Crystals that contain vanadium and their maximum atomic spin moment and density of states near the Fermi level

For 12 crystals that contain vanadium, we calculated the maximum atomic spin moment and density of states near the Fermi level with r2SCAN+rVV10 as implemented in VASP 6.6.1. Before these calculations, the structures were relaxed with PBE+D3(BJ), which is a different method. The mean atomic mass in the table is not a result of the calculations. It follows directly from the chemical formula.

\begin{tabular}{lrrr}
\hline
crystal & max. spin moment of an atom (μB) & DOS within 0.2 eV of the Fermi level (states/eV per atom) & mean atomic mass (u) \\
\hline
VBiTe4 (P2/m) & 1.61 & 0.55 & 128 \\
NbVS4 (P-6m2) & 1.01 & 0.53 & 45 \\
VPbSe3S (P3m1) & 1.59 & 0.53 & 88 \\
V2CO2 (I-4m2) & 1.00 & 0.49 & 29 \\
VPtTe4 (P2/m) & 1.87 & 0.43 & 126 \\
ZrV2Se5S (P3m1) & 1.36 & 0.39 & 69 \\
VSeS (P3m1) & 1.01 & 0.35 & 54 \\
HfVSe4 (C2/m) & 1.46 & 0.32 & 91 \\
VS2 (R3m) & 0.94 & 0.25 & 38 \\
TiVS4 (P-3m1) & 1.13 & 0.24 & 38 \\
VSeS (P-6m2) & 1.03 & 0.24 & 54 \\
VSe2 (P6\_3/mmc) & 1.08 & 0.12 & 70 \\
\hline
\end{tabular}

The largest maximum atomic spin moment in the table belongs to VPtTe4, at 1.87 μB, and the smallest maximum atomic spin moment to VS2, at 0.94 μB. There is a tendency for the mean atomic mass to be higher where the maximum atomic spin moment is larger. A departure from this pattern appears for TiVS4 and VSeS (P3m1). The maximum atomic spin moment is larger for TiVS4 (1.13 μB) than for VSeS (P3m1) (1.01 μB), yet the mean atomic mass is lower for TiVS4 (38 u) than for VSeS (P3m1) (54 u). A similar maximum atomic spin moment does not guarantee a similar mean atomic mass. VBiTe4 and VPbSe3S have a maximum atomic spin moment of 1.61 μB and 1.59 μB but a mean atomic mass of 128 u and 88 u.